Transverse speed of sound and band gap of crystals that contain zirconium

All entries are calculated values: the transverse speed of sound and band gap of 10 crystals that contain zirconium, computed with PBE using the unnamed plane-wave code. Not all of these crystals are necessarily makeable, and calculations of this kind do not decide the matter. Some exist only on paper.

| crystal | structure | transverse speed of sound (km/s) | band gap (eV) |
|---|---|---|---|
| Zr2TeSO2 | P2_1 | 2.6 | 1.611 |
| ZrZnF6 | Fm-3m | 3.0 | 6.410 |
| ZrSnTe | P4/nmm | 2.7 | 0.000 |
| Zr3Ge3N8 | R-3m | 4.1 | 0.000 |
| Zr2SiGeO8 | I-4 | 4.0 | 3.986 |
| ZrPtSi | half-Heusler | 2.6 | 1.338 |
| La4ZrHf3O14 | R-3m | 3.4 | 4.147 |
| Zr3NbO8 | I4/mmm | 4.0 | 0.000 |
| BaSrZr2O6 | Pmm2 | 3.7 | 3.256 |
| ZrTiSi2 | Pmmm | 2.7 | 0.000 |

Band gap and transverse speed of sound do not appear to be related in any clear way here.